# Minimum direct gap, mean nearest-neighbour distance and density of crystals of space group Amm2, calculated values

Using CP2K at the rev-vdW-DF2 level, I obtained the minimum direct gap, mean nearest-neighbour distance and density of 12 crystals of space group Amm2, as listed below. The column of mean atomic mass needs no calculation, since the formula determines it. Calculations of this kind do not show whether all of these crystals can be made, and some exist only on paper.

```
crystal      minimum direct gap (eV)  mean nearest-neighbour distance (Å)  density (g/cm³)  mean atomic mass (u)
BaTiO3                          2.68                               2.0770            5.822                  46.6
Pb2SeS                          0.92                               2.8059            7.572                 131.4
Sn2SeS                          0.59                               2.6937            5.396                  87.1
HgSbI2N                         1.47                               2.4042            5.781                 118.0
HgAsI2N                         1.29                               2.3087            5.480                 108.7
SrTiO3                          2.38                               2.0707            5.010                  36.7
HgPI2N                          1.22                               2.2534            5.116                  99.9
Sr3ZrHfTiO9                     2.85                               2.1434            5.934                  48.3
Al3GaSb4                        0.37                               2.6952            4.376                  79.7
RbNbO3                          3.09                               2.0911            5.371                  45.3
Zr3HfO8                         4.18                               2.0712            7.154                  48.3
Li5PS4Cl2                       2.63                               2.2337            1.981                  22.1
```

Crystals with a larger mean nearest-neighbour distance mostly have a smaller minimum direct gap. I note an exception in Sr3ZrHfTiO9 and SrTiO3: Sr3ZrHfTiO9 has the larger mean nearest-neighbour distance (2.1434 Å, against 2.0707 Å for SrTiO3), while its minimum direct gap of 2.85 eV is larger than the 2.38 eV of SrTiO3. The mean nearest-neighbour distance is nearly the same for SrTiO3 and Zr3HfO8 (2.0707 Å and 2.0712 Å), yet their minimum direct gaps differ clearly: 2.38 eV and 4.18 eV.